Density and volume per atom of crystals that contain zirconium: calculated values

The table lists the density and volume per atom of 12 crystals that contain zirconium, as calculated at the PET-OMat-S level with UPET. The mean atomic mass was determined from the formula of each crystal, not from the calculations.

| crystal | density (g/cm³) | mean atomic mass (u) | volume per atom (Å³) |
|---|---|---|---|
| ZrAu (CsCl type) | 11.9 | 144.1 | 20.2 |
| ZrTa (CsCl type) | 11.1 | 136.1 | 20.4 |
| ZrAg (CsCl type) | 8.1 | 99.5 | 20.5 |
| ZrTa3C4 (Pmm2) | 11.8 | 85.3 | 12.0 |
| Zr2HfCN2 (C2) | 9.0 | 66.8 | 12.3 |
| Ce3ZrO8 (C2/m) | 6.8 | 53.3 | 13.0 |
| ZrHf2SiO8 (Cmmm) | 7.3 | 50.4 | 11.5 |
| ZrHfGeSnO8 (Pm) | 6.8 | 49.1 | 12.0 |
| ZrTi2NbSi4 (Pmmm) | 5.1 | 49.0 | 16.0 |
| ZrAl2 (P6/mmm) | 4.4 | 48.4 | 18.2 |
| Cs2ZrZn3F12 (R-3m) | 4.0 | 43.4 | 17.9 |
| ZrVF6 (Fm-3m) | 3.0 | 32.0 | 17.7 |

The highest density in the table is found for ZrAu (11.9 g/cm³), and the lowest for ZrVF6 (3.0 g/cm³). A higher mean atomic mass is, in most cases, accompanied by a higher density. Not every pair fits. For ZrTa the mean atomic mass is 136.1 u and the density is 11.1 g/cm³. For ZrTa3C4 they are 85.3 u and 11.8 g/cm³. The density of ZrTa is lower, although its mean atomic mass is higher. Heavier atoms and a lower density are both found for ZrTa relative to ZrTa3C4. The explanation lies in the room the atoms take up: a volume per atom of 20.4 Å³ is obtained for ZrTa, compared with 12.0 Å³ for ZrTa3C4. With density given by mean atomic mass over volume per atom, the volume difference determines the order.